Calculations with MS2, carried out in VASP, give the degree of spin polarisation near the Fermi level and density of states near the Fermi level of the 15 crystals of three elements listed below. The crystal structures had been relaxed beforehand with PBE.

```
crystal   structure  degree of spin polarisation (%)  DOS within 0.2 eV of the Fermi level (states/eV per atom)
TiCo4W        F-43m                             31.1                                                      0.894
FeNi3Pt        I4mm                             53.5                                                      0.778
VHI        P6_3/mmc                            100.0                                                      0.683
NaDyS2         R-3m                             83.4                                                      0.666
Mn6GePb      P4/mmm                             60.9                                                      0.614
Fe2Ni5Pt       Pmmm                             52.5                                                      0.613
BiFeO3          R3c                            100.0                                                      0.599
Co6WMo        P-6m2                             27.4                                                      0.572
MgCu3O4       P-43m                             90.5                                                      0.535
CsMn2P2      I4/mmm                             54.8                                                      0.522
Mn3FeSb4       P2/m                             15.0                                                      0.448
MnCoB2       Pmn2_1                             42.0                                                      0.429
Mn2PbSb       P-6m2                              2.3                                                      0.423
Hf3V2N5        Immm                             32.3                                                      0.302
VGeO4          Cmmm                            100.0                                                      0.218
```

Comparing degree of spin polarisation near the Fermi level with density of states near the Fermi level across the table reveals no clear pattern. Of all the entries, TiCo4W reaches the highest density of states near the Fermi level and VGeO4 the lowest density of states near the Fermi level, at 0.894 states/eV per atom and 0.218 states/eV per atom respectively. A mean density of states near the Fermi level of 0.401 states/eV per atom is found for the 3 crystals that contain vanadium, compared with 0.591 states/eV per atom for the others.